This section reports the change in volume per atom, substitution energy and distance to the site's neighbours of 17 point defects in crystals that contain mercury. The values were computed at the LDA level using CP2K.

| crystal | crystal structure | defect | change in volume (%) | substitution energy (eV) | mean distance to neighbours (Å) |
|---|---|---|---|---|---|
| MgHgS2 | R3m | Al-doped, +1.5% biaxial strain in the (0001) plane, cell of 28 atoms | -0.8 | -1.5 | 2.27 |
| Cd4Hg2SeS5 | P3m1 | Al-doped, cell of 36 atoms | -0.6 | -1.3 | 2.36 |
| Cd2HgS3 | Imm2 | Al-doped, −0.75% biaxial strain in the (001) plane, cell of 30 atoms | -0.6 | -0.8 | 2.27 |
| Na4HgP2 | R-3m | Se-doped, cell of 28 atoms | -0.4 | -0.8 | 2.52 |
| Cu2HgSiSe4 | I-4 | In-doped, cell of 32 atoms | 1.9 | -0.1 | 2.57 |
| Cu2HgGeS4 | Pmn2_1 | In-doped, cell of 32 atoms | 1.8 | 0.0 | 2.44 |
| CdHg2Te3 | P3m1 | I-doped, cell of 24 atoms | 2.1 | 0.0 | 3.07 |
| CdHgSeS | P3m1 | I-doped, cell of 36 atoms | 2.2 | 0.1 | 2.97 |
| HgS | zinc blende | Se-doped, cell of 32 atoms | 0.8 | 0.2 | 2.62 |
| CdHgTeSe | R3m | Al-doped, cell of 28 atoms | -0.3 | 0.2 | 2.50 |
| ZnHgS2 | Cm | Se-doped, cell of 36 atoms | 0.8 | 0.3 | 2.49 |
| CuAgHgGeTe4 | I-4 | Sb-doped, cell of 32 atoms | 1.8 | 0.6 | 2.85 |
| ZnHgTeS | Pmm2 | As-doped, cell of 32 atoms | -1.8 | 0.8 | 2.46 |
| HgZnTe2 | P6_3mc | Ga-doped, cell of 32 atoms | 1.2 | 0.8 | 2.74 |
| Hg4Te3S | I-42m | P-doped, cell of 32 atoms | -0.5 | 1.0 | 2.44 |
| HgSe | zinc blende | P-doped, cell of 54 atoms | -0.7 | 1.0 | 2.44 |
| ZnHg3Se2S2 | Pmm2 | As-doped, cell of 32 atoms | -0.3 | 1.3 | 2.48 |

The change in volume per atom ranges from -1.8 % for As-doped ZnHgTeS to 2.2 % for I-doped CdHgSeS. Where the distance to the site's neighbours is larger, the change in volume per atom is mostly larger too. Se-doped Na4HgP2 and In-doped Cu2HgGeS4 run against this tendency. Se-doped Na4HgP2 has the larger distance to the site's neighbours (2.52 Å against 2.44 Å), yet its change in volume per atom is smaller (-0.4 % against 1.8 %). The distance to the site's neighbours hardly separates Se-doped ZnHgS2 (2.49 Å) from As-doped ZnHgTeS (2.46 Å). The change in volume per atom does, with 0.8 % against -1.8 %. The mean change in volume per atom is 1.8 % for the 3 crystals that contain copper. It is 0.1 % for all other crystals in the table.

Each defect is neutral. The atoms added or removed are exchanged with the pure elements, and the energies refer to this.